Density and density of states near the Fermi level in crystals of space group P3m1 from calculations

I calculated the density and density of states near the Fermi level of 10 crystals of space group P3m1 with r2SCAN. The program used was VASP. The results are collected in the table. The calculations did not produce the mean atomic mass. It was worked out from the formula.

| crystal | density (g/cm³) | DOS within 0.2 eV of the Fermi level (states/eV per atom) | mean atomic mass (u) |
|---|---|---|---|
| Ga2PN | 4.90 | 0.06 | 46.1 |
| Ga4As3N | 5.42 | 0.06 | 64.7 |
| Si7Sn | 3.01 | 0.06 | 39.4 |
| Si5Pb | 4.21 | 0.10 | 57.9 |
| SiGe3Pb2 | 6.45 | 0.12 | 110.1 |
| CdSnSb2 | 5.59 | 0.22 | 118.7 |
| Hf2NbC2N | 11.37 | 0.24 | 81.3 |
| HfTi3Al2C2 | 5.70 | 0.33 | 50.0 |
| HfTiVN3 | 8.87 | 0.48 | 53.2 |
| Nb2Cu3Ag | 8.97 | 0.62 | 80.7 |

The highest density in the table belongs to Hf2NbC2N (11.37 g/cm³). The lowest density belongs to Si7Sn (3.01 g/cm³). The density of states near the Fermi level and the density seem to rise together. There may be exceptions to this.

Comparing Si5Pb and Ga4As3N shows an exception. The density of states near the Fermi level is higher for Si5Pb (0.10 states/eV per atom) than for Ga4As3N (0.06 states/eV per atom). The density, however, is lower for Si5Pb (4.21 g/cm³) than for Ga4As3N (5.42 g/cm³). Of the crystals in the table, 3 contain hafnium. Their mean density is 8.65 g/cm³. The mean density of all others is 5.51 g/cm³.